Table of mean nearest-neighbour distance and minimum direct gap: crystals of space group Cm

For 13 crystals of space group Cm, mean nearest-neighbour distance and minimum direct gap were calculated with PBEsol in VASP 6.6.1, and the table gives the results. The mean atomic mass is not a calculated result but follows from the formula.

```json
[
  {"crystal": "Sc2GaInN4", "mean nearest-neighbour distance (Å)": 2.1821, "mean atomic mass (u)": 41, "minimum direct gap (eV)": 1.5},
  {"crystal": "Al3GaSb4", "mean nearest-neighbour distance (Å)": 2.6603, "mean atomic mass (u)": 80, "minimum direct gap (eV)": 0.7},
  {"crystal": "Zr2HfSiO8", "mean nearest-neighbour distance (Å)": 1.9169, "mean atomic mass (u)": 43, "minimum direct gap (eV)": 3.7},
  {"crystal": "MgCd5S6", "mean nearest-neighbour distance (Å)": 2.4913, "mean atomic mass (u)": 65, "minimum direct gap (eV)": 1.3},
  {"crystal": "TaVO5", "mean nearest-neighbour distance (Å)": 1.7926, "mean atomic mass (u)": 45, "minimum direct gap (eV)": 1.8},
  {"crystal": "Mg3SnO4", "mean nearest-neighbour distance (Å)": 2.0069, "mean atomic mass (u)": 32, "minimum direct gap (eV)": 2.1},
  {"crystal": "Sc3Ga2InN6", "mean nearest-neighbour distance (Å)": 2.1623, "mean atomic mass (u)": 39, "minimum direct gap (eV)": 1.4},
  {"crystal": "TaNb3N4", "mean nearest-neighbour distance (Å)": 2.2043, "mean atomic mass (u)": 64, "minimum direct gap (eV)": 0.6},
  {"crystal": "GeSn3O8", "mean nearest-neighbour distance (Å)": 1.9789, "mean atomic mass (u)": 46, "minimum direct gap (eV)": 1.7},
  {"crystal": "Ta2NbSbO10", "mean nearest-neighbour distance (Å)": 1.9220, "mean atomic mass (u)": 53, "minimum direct gap (eV)": 2.2},
  {"crystal": "AlBAs2", "mean nearest-neighbour distance (Å)": 2.1770, "mean atomic mass (u)": 47, "minimum direct gap (eV)": 0.8},
  {"crystal": "Sc3AlB2N6", "mean nearest-neighbour distance (Å)": 1.6989, "mean atomic mass (u)": 22, "minimum direct gap (eV)": 2.3},
  {"crystal": "YScAlN3", "mean nearest-neighbour distance (Å)": 2.1229, "mean atomic mass (u)": 34, "minimum direct gap (eV)": 0.6}
]
```

Minimum direct gap and mean nearest-neighbour distance tend to move in opposite directions in this table. MgCd5S6 and YScAlN3 go against this tendency. The minimum direct gap of MgCd5S6 is 1.3 eV and that of YScAlN3 is 0.6 eV, but the mean nearest-neighbour distance of MgCd5S6, 2.4913 Å, is larger than that of YScAlN3, 2.1229 Å. The 5 crystals that contain oxygen have a mean minimum direct gap of 2.3 eV, the others one of 1.1 eV.